The table below lists the maximum atomic spin moment and density of states near the Fermi level of 10 crystals of two elements, calculated with PBE in CP2K.

```
crystal	max. spin moment of an atom (μB)	DOS within 0.2 eV of the Fermi level (states/eV per atom)
Fe6Co (C2/m)	2.52	0.7
TiTe (rock salt)	1.72	1.8
V3Ga (Pm-3n)	0.31	1.7
FePd (CsCl type)	3.52	1.3
Co3Pd (Cu3Au type)	1.86	1.1
NiPd (P4/mmm)	0.89	1.6
FeAg (P4/mmm)	3.03	0.8
Ni2Pd (CdI2 type)	0.75	1.6
MnS (rock salt)	4.73	0.4
CoAg (Cmmm)	1.92	0.9
```

- In terms of maximum atomic spin moment, the extremes are MnS (4.73 μB) and V3Ga (0.31 μB).
- As a rule, though not in every case, the density of states near the Fermi level is lower where the maximum atomic spin moment is larger.
- Compare TiTe with Ni2Pd: the former has the larger maximum atomic spin moment, at 1.72 μB against 0.75 μB, but its density of states near the Fermi level of 1.8 states/eV per atom is higher than the 1.6 states/eV per atom of Ni2Pd.
- The 3 crystals that contain iron have a mean maximum atomic spin moment of 3.02 μB, compared with 1.74 μB for the rest.